### Results for crystals that contain selenium: band gap, mean nearest-neighbour distance and density

Calculations with LAK, carried out in VASP 6.6.1, gave the band gap, mean nearest-neighbour distance and density of 17 crystals that contain selenium shown in the table.

```
crystal      structure  band gap (eV)  mean nearest-neighbour distance (Å)  density (g/cm³)
HfSe           WC type           0.00                                 2.74             10.8
Pb2TeSe         P4/mmm           0.85                                 3.26              7.5
Pb2SeS          P4/mmm           1.06                                 3.10              7.3
CsPt2Se3          R-3m           1.27                                 2.69              7.0
KPt2Se3           R-3m           1.15                                 2.64              7.0
Zn2TeSe          P-4m2           1.69                                 2.58              5.2
Cd6Te3Se2S        P3m1           0.58                                 2.74              5.2
ZnCdSe2            R3m           1.41                                 2.55              5.2
GaAgSeS     I2_12_12_1           1.52                                 2.43              4.9
Cd2SeS            P3m1           1.38                                 2.62              4.9
Mg3ZnSe4        P4/mmm           0.94                                 2.72              4.6
MgScSe2I         I-4m2           2.32                                 2.69              3.9
Mg4SeO3          Pm-3m           4.24                                 2.33              3.7
Mg3Cd3SeS5        P31m           2.54                                 2.50              3.6
BeSeO4             I-4           5.13                                 1.63              3.3
K3NaSe2O8        P-3m1           4.64                                 1.91              3.3
MgSe          wurtzite           3.73                                 2.58              3.2
```

Of the crystals in the table, HfSe had the highest density (10.8 g/cm³) and MgSe the lowest density (3.2 g/cm³). In most cases, a higher density was accompanied by a smaller band gap. For Zn2TeSe and Mg3ZnSe4, the relation was reversed: Zn2TeSe had the higher density (5.2 g/cm³, compared with 4.6 g/cm³), yet its band gap (1.69 eV) was larger than that of Mg3ZnSe4 (0.94 eV). A further exception was found for Pb2SeS and Cd6Te3Se2S. Although the density of Pb2SeS was higher (7.3 g/cm³ vs. 5.2 g/cm³), its band gap of 1.06 eV was larger than the 0.58 eV of Cd6Te3Se2S. Grouping the crystals showed that the 3 that contain oxygen had an average density of 3.4 g/cm³, while the remaining ones had an average of 5.7 g/cm³.